# Calculated outward shift of the neighbours and gap between filled and empty levels of sulfur vacancies in crystals that contain sulfur

We calculated the outward shift of the neighbours and gap between filled and empty levels for 8 sulfur vacancies in crystals that contain sulfur and collected the results in the table below. The method was PBEsol, and the program was GPAW 26.7.0.

\begin{tabular}{lrrrr}
\hline
crystal & crystal structure & defect & mean outward shift of neighbours (Å) & gap between filled and empty levels (eV) \\
\hline
Cd5HgS6 & Cm & S vacancy (site 3 of 6), cell of 23 atoms & -0.23 & 1.2 \\
GaInSeS & – & S vacancy, sheet, cell of 35 atoms & -0.25 & 1.1 \\
PbS & rock salt & S vacancy, cell of 31 atoms & -0.07 & 0.0 \\
MnS & R-3m & S vacancy, cell of 27 atoms & -0.28 & 0.4 \\
ZrSnS4 & Imma & S vacancy (next to 1 Sn and 2 Zr), cell of 23 atoms & 0.20 & 0.0 \\
NaS & P6\_3/mmc & S vacancy, cell of 31 atoms & -0.33 & 1.4 \\
Al2SeS & – & S vacancy, sheet, cell of 35 atoms & -0.21 & 1.2 \\
ZnS & zinc blende & S vacancy, cell of 31 atoms & -0.33 & 2.3 \\
\hline
\end{tabular}

The gap between filled and empty levels and the outward shift of the neighbours tended to move in opposite directions. Crystals whose gap between filled and empty levels was larger mostly had an outward shift of the neighbours that was smaller. The trend breaks for the S vacancy in Al2SeS and the S vacancy in MnS. Although the gap between filled and empty levels of the S vacancy in Al2SeS is larger (1.2 eV, compared with 0.4 eV for the S vacancy in MnS), the outward shift of the neighbours of the S vacancy in Al2SeS is larger (-0.21 Å, compared with -0.28 Å).